# Calculated density and volume per atom of crystals that contain oxygen

We calculate the density and volume per atom of 17 crystals that contain oxygen with LAK, using VASP, and collect the results in the table below.

```
crystal            structure  density (g/cm³)  volume per atom (Å³)
MgZnO2                P4/mmm              5.2                   9.7
IrRuO4                  Cmmm              9.0                  10.9
HfO2                  Pca2_1             10.3                  11.3
TaNb2VO8                Cmmm              6.3                  12.0
SrTiO3      cubic perovskite              5.0                  12.3
La2ScAlO6                R-3              6.0                  12.4
NbGaO4                 I-4m2              5.0                  12.7
NdTaZnPbO6             F-43m              8.8                  13.1
La2ScTiO6              Fm-3m              5.9                  13.2
GeO2                  P3_221              4.2                  13.9
Sr2MgSi2O7           P-42_1m              3.6                  13.9
Sr2TiBiO6              Fm-3m              6.1                  14.3
ZrHfSn2O6               Pmm2              6.8                  14.7
PbSb2O6                P-31m              6.7                  15.0
NbVBi2O8               I-4m2              6.2                  15.5
Ba2NbO4               I4/mmm              6.2                  16.6
MoPb2O5                 C2/m              6.9                  17.9
```

With 10.3 g/cm³, HfO2 tops the table in density, and Sr2MgSi2O7 comes last with 3.6 g/cm³. The density and the volume per atom show no clear relation in this table.

The density equals the mean atomic mass divided by the volume per atom. With the mass in u and the volume in Å³, multiplying by 1.6605 gives the density in g/cm³. For the 3 crystals that contain strontium, we find a mean density of 4.9 g/cm³. The remaining crystals average 6.7 g/cm³.